# Calculated volume per atom and formation energy of crystals of space group I4_1/amd

Each row gives the calculated volume per atom and formation energy of one of 10 crystals of space group I4_1/amd (MACE-MPA-0, MACE).

| crystal | volume per atom (Å³) | formation energy (eV/atom) |
|---|---|---|
| SiO2 | 8.937 | −2.7160 |
| GaAlN2 | 9.055 | −0.6211 |
| WB | 10.467 | −0.3851 |
| GeO2 | 10.844 | −1.7323 |
| VWSi4 | 13.163 | −0.4029 |
| CuPt | 13.879 | −0.1152 |
| YInN2 | 13.949 | −0.7337 |
| SnO2 | 14.118 | −1.7505 |
| Al2Ni | 14.272 | −0.4149 |
| Sc2N | 15.834 | −1.3064 |

Here formation energy and volume per atom vary without a clear connection. Sc2N has the largest volume per atom in the table, 15.834 Å³, and SiO2 the smallest, 8.937 Å³. Similar in formation energy, at −1.7323 eV/atom and −1.7505 eV/atom, GeO2 and SnO2 differ clearly in volume per atom, at 10.844 Å³ and 14.118 Å³. In the series SiO2 8.937 Å³, GeO2 10.844 Å³, SnO2 14.118 Å³, one element moves down its group and the volume per atom rises at each step.